Crystals of two elements: Poisson's ratio and Young's modulus

Listed here are 17 crystals of two elements together with their Poisson's ratio and Young's modulus, each calculated with GFN1-xTB in tblite.

```
crystal  structure  Poisson's ratio  Young's modulus (GPa)
SiC4          R-3m           0.2073                 588.73
Si5Sn         Imm2           0.2966                 101.76
SiC3          Imm2           0.2193                 506.31
Si2Sn     I4_1/amd           0.3201                  82.94
BeSe      wurtzite           0.1898                 165.10
NbW6          C2/m           0.2921                 369.47
Si3C5        P-43m           0.2222                 420.37
RhRu11        Amm2           0.2384                 332.59
Nb7Au        Im-3m           0.3232                 130.13
TiC       P6_3/mmc           0.3973                 111.85
Si4Sn         C2/m           0.2985                  97.14
Si5Ge3       P-43m           0.2778                 105.42
SiC7          P3m1           0.1847                 752.71
SiGe      wurtzite           0.2845                  97.34
SiC7         P-43m           0.2102                 683.91
BP        wurtzite           0.1713                 320.97
BN             R3m           0.2402                 195.57
```

In most cases, a crystal with a higher Poisson's ratio has a lower Young's modulus. The tendency does not hold for SiC3 and BP. Although the Poisson's ratio of SiC3 is higher (0.2193, compared with 0.1713), its Young's modulus of 506.31 GPa is higher than the 320.97 GPa of BP. Likewise, NbW6 does not follow the tendency when set beside BeSe. Its Poisson's ratio is higher (0.2921 against 0.1898 for BeSe), and yet its Young's modulus (369.47 GPa) is higher than that of BeSe (165.10 GPa).